Here are 8 crystals of space group P3m1. For each one the table gives the volume per atom and formation energy. These are calculated values, from PBEsol runs in Quantum ESPRESSO 7.5.

```
crystal,volume per atom (Å³),formation energy (eV/atom)
CsRbZrF6,18.39,-3.4291
Zr2MoC2N,11.57,-0.8647
MgZn2Te3,29.64,-0.5157
CdHgSeS,26.83,-0.3689
GaInN2,13.42,-0.2502
AlGa5Sb6,28.54,-0.1200
AlIn4BP6,22.19,-0.0687
InB2AsP2,16.12,0.1153
```

Of all the crystals here, InB2AsP2 has the highest formation energy: 0.1153 eV/atom. At the other end sits CsRbZrF6, with -3.4291 eV/atom. Sorting by formation energy does not sort by volume per atom. In this set they seem unrelated. The mean formation energy is -0.0679 eV/atom for the 3 crystals that contain indium, and -1.0597 eV/atom for the rest.